# Table of formation energies for crystals of space group Cm that contain nitrogen

In this exercise we look at 11 crystals of space group Cm that contain nitrogen. Their formation energies were calculated with PBEsol, using VASP, and are listed in the table. Mean atomic masses come straight from the formula, not from the calculations.

\begin{tabular}{lrr}
\hline
crystal & mean atomic mass (u) & formation energy (eV/atom) \\
\hline
La4B2NO4 & 59.57 & -2.3093 \\
Al2Ga5As6N & 61.87 & -0.2774 \\
Ga4B2As3N3 & 47.27 & -0.0177 \\
ScAl4Ga3N8 & 29.63 & -1.1738 \\
GaB3P2N2 & 24.01 & -0.2359 \\
Al7InN8 & 25.98 & -1.3019 \\
In4Br3N3 & 74.10 & -0.0960 \\
GaIn5As5N & 86.04 & -0.0923 \\
Zr5HfCN5 & 59.72 & -1.8284 \\
Zr2AlWN4 & 56.16 & -1.1189 \\
Zr3Ti3N4 & 47.33 & -1.5094 \\
\hline
\end{tabular}

Ga4B2As3N3 has the highest formation energy in the table, -0.0177 eV/atom, and La4B2NO4 the lowest, -2.3093 eV/atom. In this table, no clear link between the formation energy and the mean atomic mass can be seen. The 3 crystals that contain arsenic have a mean formation energy of -0.1291 eV/atom. For the others, the mean is -1.1967 eV/atom.

Calculations of this kind do not show whether all of these crystals can be made, and some of them exist only on paper.